## Crystals of space group R32: computed product of resistivity and mean free path, c-axis Drude plasma energy and lattice parameter a

We calculated product of resistivity and mean free path, c-axis Drude plasma energy and lattice parameter a for 8 crystals of space group R32 with PBEsol in the unnamed code, and the results are collected in the table below.

```
crystal  resistivity × mean free path (×10⁻¹⁶ Ω m²)  c-axis Drude plasma energy (eV)  a (Å)
InPd5                                        10.859                             3.54  4.799
TiAl5                                        11.334                             3.91  4.986
TaAl5                                        23.189                             4.11  5.005
Al5Mo                                        19.531                             4.38  4.907
VMo2N3                                        7.013                             6.70  4.863
Au5Pd                                         9.123                             7.05  4.908
RhRu5                                         5.678                             8.04  4.661
IrRu5                                         5.233                             8.57  4.672
```

For c-axis Drude plasma energy, the range runs from 3.54 eV for InPd5 up to 8.57 eV for IrRu5. Sorting by product of resistivity and mean free path mostly sorts by c-axis Drude plasma energy in reverse: crystals with a larger product of resistivity and mean free path generally show a lower c-axis Drude plasma energy. Compare TaAl5 with InPd5: TaAl5 has the larger product of resistivity and mean free path, 23.189 ×10⁻¹⁶ Ω m² against 10.859 ×10⁻¹⁶ Ω m², and still its c-axis Drude plasma energy is higher, 4.11 eV against 3.54 eV. The 3 crystals that contain aluminium have a mean c-axis Drude plasma energy of 4.13 eV, against 6.78 eV for the rest.